The table lists the maximum zone-centre phonon frequency without LO shift and bulk modulus of 6 crystals that contain lead, calculated with PBEsol in VASP.

| crystal | max. phonon at Γ, no LO shift (cm⁻¹) | bulk modulus (GPa) |
|---|---|---|
| Ba2ZrPbO6 (P4/mmm) | 694.0 | 141.66 |
| ZrHfPb2O6 (R3m) | 805.0 | 138.19 |
| MoPb2 (P6_422) | 155.8 | 106.01 |
| La2SnPbO6 (R-3) | 588.5 | 93.40 |
| PbBr2 (fluorite) | 115.1 | 37.40 |
| CaSnPbCl6 (P312) | 234.2 | 31.30 |

- In general, a higher maximum zone-centre phonon frequency without LO shift goes with a higher bulk modulus in this table, although the relation does not hold for every pair.
- Against this tendency, the bulk modulus of ZrHfPb2O6 (138.19 GPa) is lower than that of Ba2ZrPbO6 (141.66 GPa), even though the maximum zone-centre phonon frequency without LO shift of ZrHfPb2O6 (805.0 cm⁻¹) is higher than that of Ba2ZrPbO6 (694.0 cm⁻¹).
- Of the crystals listed, 3 contain oxygen. Their mean maximum zone-centre phonon frequency without LO shift is 695.8 cm⁻¹, against 168.4 cm⁻¹ for the remaining entries.
- At the upper end of the range of maximum zone-centre phonon frequency without LO shift lies ZrHfPb2O6 with 805.0 cm⁻¹. At the lower end lies PbBr2 with 115.1 cm⁻¹.